Crystals of space group Cm that contain tin: estimated Vickers hardness and transverse speed of sound

Using MACE-MPA-0 in MACE, the estimated Vickers hardness and transverse speed of sound were calculated for 13 crystals of space group Cm that contain tin, and these values make up the table below.

<table>
<tr><th>crystal</th><th>estimated Vickers hardness (GPa)</th><th>transverse speed of sound (km/s)</th></tr>
<tr><td>Si7Ge8Sn</td><td>5.64</td><td>3.0</td></tr>
<tr><td>Si3Ge3Sn2</td><td>4.43</td><td>2.5</td></tr>
<tr><td>Si6Ge2SnC3</td><td>6.17</td><td>3.2</td></tr>
<tr><td>Si11Sn</td><td>5.02</td><td>3.6</td></tr>
<tr><td>Si3GeSn2</td><td>3.85</td><td>2.4</td></tr>
<tr><td>Ge4Sn3C3</td><td>4.90</td><td>2.3</td></tr>
<tr><td>GeSn7</td><td>2.39</td><td>1.7</td></tr>
<tr><td>SiGe7Sn2</td><td>4.41</td><td>2.4</td></tr>
<tr><td>SiGe4Sn3C2</td><td>4.30</td><td>2.3</td></tr>
<tr><td>Si5GeSn2C2</td><td>5.70</td><td>3.0</td></tr>
<tr><td>Si6GeSn2C3</td><td>5.51</td><td>3.0</td></tr>
<tr><td>Ge7Sn</td><td>5.61</td><td>2.7</td></tr>
<tr><td>Si7GeSn2</td><td>5.07</td><td>3.0</td></tr>
</table>

At 3.6 km/s, the transverse speed of sound of Si11Sn is the highest in the table, whereas GeSn7 has the lowest transverse speed of sound, with 1.7 km/s. Crystals with a higher estimated Vickers hardness tend to have a higher transverse speed of sound as well, although this is a general tendency and not a strict rule. Si7Ge8Sn does not follow this trend, however: its estimated Vickers hardness is higher than that of Si11Sn (5.64 GPa against 5.02 GPa), yet its transverse speed of sound, 3.0 km/s, is lower than the 3.6 km/s of Si11Sn. Taking only the 10 crystals that contain silicon, the mean transverse speed of sound is 2.8 km/s, while for the remaining crystals it is 2.2 km/s.